The table gives interlayer binding energy, mean nearest-neighbour distance and layer spacing of 12 sheets that contain antimony. These are calculated values, obtained with PBE+D3(BJ) in VASP 6.6.1.

```
crystal,form,binding energy of the two layers (J/m²),mean nearest-neighbour distance (Å),layer spacing (Å)
NbSbC2,"turned 180°, Sb over Sb",0.48,2.09,6.89
GaSbSe2S,"turned 180°, Se over S",0.23,2.63,9.87
ScGeSbSe4,"parallel, Se over Sc",0.37,2.67,12.82
SbAsTeSe2,"parallel, Se over As",0.37,2.77,9.77
Sb2Se3,"turned 180°, Se over a deeper Se",0.39,2.83,9.56
InSbTeSe2,"turned 180°, Te over Se",0.25,2.85,10.36
BiSbTeSe2,"turned 180°, Se over Se",0.22,2.90,10.78
ScSbTe3,"turned 180°, Te over a deeper Te",0.38,2.92,10.20
InSbTe2Se,"parallel, Te over In",0.41,2.93,9.77
Sb2Te2Se,"parallel, Se over a deeper Te",0.45,2.95,9.78
InSbTe3,"turned 180°, Te over Sb",0.40,2.98,10.01
BiSbTe2Se,"parallel, Te over Te",0.24,3.01,10.93
```

In most cases, a larger layer spacing goes with a lower interlayer binding energy. An exception: ScGeSbSe4 has a larger layer spacing than GaSbSe2S (12.82 Å, 9.87 Å), but a higher interlayer binding energy (0.37 J/m², 0.23 J/m²). Compare also InSbTe3 with SbAsTeSe2. The layer spacing is larger for InSbTe3 (10.01 Å) than for SbAsTeSe2 (9.77 Å). The interlayer binding energy does not follow. It is higher for InSbTe3 (0.40 J/m²) than for SbAsTeSe2 (0.37 J/m²). The layer spacing of ScGeSbSe4 is the largest in the set (12.82 Å). The layer spacing of NbSbC2 is the smallest (6.89 Å). A similar layer spacing does not mean a similar interlayer binding energy. GaSbSe2S and SbAsTeSe2 show 9.87 Å and 9.77 Å, but 0.23 J/m² and 0.37 J/m². For crystals that contain selenium (9 of them), the average layer spacing is 10.40 Å. For the others it is 9.03 Å.